**Calculated values: band gap, lattice parameter a and density of crystals of space group I-42m that contain oxygen**

Listed here are 10 crystals of space group I-42m that contain oxygen together with their band gap, lattice parameter a and density. All values were obtained from r2SCAN calculations carried out in GPAW 26.7.0.

| crystal | band gap (eV) | a (Å) | density (g/cm³) |
|---|---|---|---|
| KLaZr2O6 | 4.2 | 5.738 | 5.48 |
| KLaHf2O6 | 4.6 | 5.721 | 7.67 |
| NaLaZr2O6 | 4.3 | 5.694 | 5.41 |
| BaCaRu2O6 | 0.0 | 5.540 | 6.44 |
| CaTi2PbO6 | 2.2 | 5.461 | 6.20 |
| SrCaRu2O6 | 0.0 | 5.447 | 6.01 |
| NaLaTi2O6 | 2.5 | 5.436 | 5.08 |
| Cu2SnO4 | 0.0 | 5.360 | 5.98 |
| Cu2SiO4 | 0.4 | 5.092 | 4.52 |
| Zr3HfO8 | 4.8 | 5.076 | 7.17 |

No clear relation between the band gap and the lattice parameter a is apparent in this table. The 4 crystals that contain lanthanum have a mean lattice parameter a of 5.647 Å, compared with 5.329 Å for the rest.